Computed band gap and effective electron mass of selected crystals that contain cadmium

For 11 crystals that contain cadmium, the band gap and effective electron mass were computed with LDA, using VASP. The results are given in the table. Before these calculations, the structures were relaxed with a different method, PBE.

| crystal | band gap (eV) | electron mass (mₑ) |
|---|---|---|
| ZnCd4Se5 (Imm2) | 0.3 | 0.04 |
| VAlCd4O8 (P2/m) | 0.4 | 0.50 |
| Zn2Cd3HgS6 (P3m1) | 0.5 | 0.08 |
| CdPdO2 (Pmna) | 0.7 | 0.53 |
| Zn2CdSe2S (Cm) | 0.7 | 0.08 |
| V2MnCdO7 (C2) | 0.7 | 2.32 |
| BaCdSeO (Cmcm) | 0.9 | 0.15 |
| ZnCd4S5 (Imm2) | 0.9 | 0.10 |
| Zn3CdSeS3 (Cm) | 1.2 | 0.12 |
| AlInCdO4 (Imma) | 1.3 | 0.21 |
| K3Cd2Cl7 (I4/mmm) | 2.2 | 0.41 |

The effective electron mass is largest for V2MnCdO7 (2.32 mₑ) and smallest for ZnCd4Se5 (0.04 mₑ). Sorting the table by band gap does not bring the effective electron mass into any recognizable order. The mean effective electron mass is 0.74 mₑ for the 5 crystals that contain oxygen and 0.14 mₑ for all others.